# Computed formation energy, maximum zone-centre phonon frequency without LO shift and mean nearest-neighbour distance for crystals of space group P4/mmm

For 17 crystals of space group P4/mmm, the table lists the formation energy, maximum zone-centre phonon frequency without LO shift and mean nearest-neighbour distance as computed with SevenNet-l3i5. I ran all calculations in SevenNet 0.13.0.

```
crystal     formation energy (eV/atom)  max. phonon at Γ, no LO shift (cm⁻¹)  mean nearest-neighbour distance (Å)
Ta2NbRu3                       -0.2677                                148.36                               2.7417
Zn6TeSe2S3                     -0.3718                                187.76                               2.5605
ScAlSb2                        -0.4004                                202.09                               2.9301
Cu6PdSn                        -0.0275                                224.06                               2.6439
Ti2SnPbSe6                     -0.5999                                241.48                               2.7003
Cs2AgPBr6                      -0.9848                                247.57                               2.8765
LiInSe                         -0.5115                                252.34                               2.7036
RbLaSn2S6                      -0.8672                                286.44                               2.7269
V2FeRu                         -0.2461                                290.19                               2.5370
NaInO                          -0.8935                                294.04                               2.2860
Ta2Al8NiCu                     -0.1423                                432.86                               2.6027
TiRuCN                         -0.1820                                550.62                               2.1350
SnPbSO2                        -0.8543                                571.61                               2.3348
NaSr2AuO4                      -1.7891                                595.49                               2.2301
Ca2NbBiO6                      -2.0578                                678.45                               2.2385
SrCa2Zr3O9                     -3.1025                                789.85                               2.2548
NaScTi2O6                      -2.7707                                858.35                               2.0701
```

As a rule, though not without exceptions, the crystals with a larger mean nearest-neighbour distance are those whose maximum zone-centre phonon frequency without LO shift is lower. An exception is found for RbLaSn2S6 and Zn6TeSe2S3: the mean nearest-neighbour distance of RbLaSn2S6 is larger (2.7269 Å against 2.5605 Å), yet its maximum zone-centre phonon frequency without LO shift is higher (286.44 cm⁻¹ against 187.76 cm⁻¹). I find the largest mean nearest-neighbour distance for ScAlSb2 and the smallest for NaScTi2O6, at 2.9301 Å and 2.0701 Å respectively.